Comparing maximum shift of a host atom and outward shift of the neighbours in molybdenum vacancies

What the table holds is the maximum shift of a host atom and outward shift of the neighbours of 14 molybdenum vacancies, and every value comes from a MACE-MPA-0+D3(BJ) calculation run in MACE.

| crystal | crystal structure | defect | max. shift of a host atom (Å) | mean outward shift of neighbours (Å) |
|---|---|---|---|---|
| MoS2 | P6_3/mmc | Mo vacancy, +2% biaxial strain in the (0001) plane, cell of 23 atoms | 0.10 | −0.1 |
| Mo2TeS3 | P3m1 | Mo vacancy (next to 3 S and 3 Te), cell of 23 atoms | 0.23 | −0.1 |
| Mo2SeS3 | Pmn2_1 | Mo vacancy (next to 3 S and 3 Se), cell of 23 atoms | 0.21 | −0.1 |
| WMoSe4 | P-6m2 | Mo vacancy, cell of 23 atoms | 0.13 | −0.1 |
| WMoTeSe3 | Imm2 | Mo vacancy, cell of 23 atoms | 0.34 | −0.1 |
| W2Mo2TeSe7 | P3m1 | Mo vacancy (next to 6 Se), cell of 35 atoms | 0.16 | −0.2 |
| WMoSe2S2 | Pm | Mo vacancy (site 2 of 2), cell of 23 atoms | 0.21 | −0.1 |
| Mo4TeSe4S3 | P3m1 | Mo vacancy (site 2 of 4), cell of 47 atoms | 0.16 | −0.1 |
| Mo4Se7S | P3m1 | Mo vacancy (site 4 of 4), cell of 35 atoms | 0.16 | −0.1 |
| WMo3S8 | Pmm2 | Mo vacancy (site 2 of 3), cell of 23 atoms | 0.10 | −0.1 |
| WMoTe2S2 | P3m1 | Mo vacancy, cell of 23 atoms | 0.28 | −0.1 |
| Mo4TeSe7 | P3m1 | Mo vacancy (site 1 of 4), cell of 47 atoms | 0.20 | −0.1 |
| MoSeS | P-6m2 | Mo vacancy (next to 6 S), +0.8% biaxial strain in the (0001) plane, cell of 23 atoms | 0.09 | −0.1 |
| W2Mo2Se7S | Cm | Mo vacancy (site 1 of 2), cell of 23 atoms | 0.16 | −0.1 |

Of all the crystals here, the Mo vacancy in WMoTeSe3 gives the largest maximum shift of a host atom, 0.34 Å, and the Mo vacancy in MoSeS the smallest maximum shift of a host atom, 0.09 Å. Sorting these crystals by maximum shift of a host atom tells us nothing clear about their outward shift of the neighbours. On average, the 6 crystals that contain tellurium come to a maximum shift of a host atom of 0.23 Å, while the remaining crystals average 0.14 Å.